Given below: mean nearest-neighbour distance, work function and surface energy of 9 films with (100) faces. All values were calculated with PBE, using Quantum ESPRESSO 7.5.

```json
[
  {"crystal": "Sc4AlN5(100)", "crystal structure": "C2/m", "film": "13.6 Å", "mean nearest-neighbour distance (Å)": 2.095, "work function (eV)": 3.2, "surface energy (J/m²)": 3.318},
  {"crystal": "BaS2(100)", "crystal structure": "Cmmm", "film": "10.8 Å", "mean nearest-neighbour distance (Å)": 2.474, "work function (eV)": 3.3, "surface energy (J/m²)": 0.858},
  {"crystal": "Zr2HfN3(100)", "crystal structure": "P2_1/m", "film": "5.6 Å", "mean nearest-neighbour distance (Å)": 2.086, "work function (eV)": 3.8, "surface energy (J/m²)": 2.472},
  {"crystal": "TiSi(100)", "crystal structure": "Cmmm", "film": "14.5 Å", "mean nearest-neighbour distance (Å)": 2.625, "work function (eV)": 3.8, "surface energy (J/m²)": 1.595},
  {"crystal": "SnPb4Se5(100)", "crystal structure": "I4/mmm", "film": "6.6 Å", "mean nearest-neighbour distance (Å)": 2.872, "work function (eV)": 4.0, "surface energy (J/m²)": 0.463},
  {"crystal": "TiGe2(100)", "crystal structure": "Fddd", "film": "6.3 Å", "mean nearest-neighbour distance (Å)": 2.567, "work function (eV)": 4.0, "surface energy (J/m²)": 1.538},
  {"crystal": "Al3Ag(100)", "crystal structure": "C2/m", "film": "9.6 Å", "mean nearest-neighbour distance (Å)": 2.788, "work function (eV)": 4.1, "surface energy (J/m²)": 0.633},
  {"crystal": "AlGa2As2N(100)", "crystal structure": "I-4m2", "film": "5.7 Å", "mean nearest-neighbour distance (Å)": 2.214, "work function (eV)": 4.7, "surface energy (J/m²)": 0.661},
  {"crystal": "MnPBr(100)", "crystal structure": "Pca2_1", "film": "5.8 Å", "mean nearest-neighbour distance (Å)": 2.330, "work function (eV)": 4.9, "surface energy (J/m²)": 0.005}
]
```

Work function: maximum 4.9 eV (MnPBr(100)), minimum 3.2 eV (Sc4AlN5(100)). Crystals with a larger work function mostly have a lower surface energy. AlGa2As2N(100) and SnPb4Se5(100) go against this. AlGa2As2N(100) has the larger work function (4.7 eV against 4.0 eV), yet its surface energy is higher: 0.661 J/m² against 0.463 J/m².